# Data set: formation energies of crystals of three elements

We calculate the formation energies of 13 crystals of three elements with PBEsol, running SIESTA 5.4.2, and collect the results in this table. The calculations do not produce the mean atomic mass. We compute it from the formula.

| crystal | structure | formation energy (eV/atom) | mean atomic mass (u) |
|---|---|---|---|
| K4NaCl5 | I4/m | -2.12 | 36 |
| La4P2S3 | P-6m2 | -1.65 | 79 |
| HfMoN2 | P4/mmm | -1.32 | 76 |
| MnCoP | Pnma | -0.74 | 48 |
| LaNiBi | half-Heusler | -0.61 | 136 |
| SrSnPb | P6_3/mmc | -0.47 | 138 |
| KSnSb | P6_3mc | -0.37 | 93 |
| BaMgAl3 | I-4m2 | -0.24 | 49 |
| FeCo2Ge | Heusler | -0.17 | 62 |
| ZnSnN2 | R3m | -0.14 | 53 |
| AlCoAg | I4mm | -0.08 | 65 |
| MgCu2Te3 | P3m1 | -0.07 | 89 |
| FeCo3Pd2 | P3m1 | 0.09 | 74 |

The mean atomic mass varies without any clear dependence on the formation energy. The formation energy ranges from -2.12 eV/atom for K4NaCl5 to 0.09 eV/atom for FeCo3Pd2.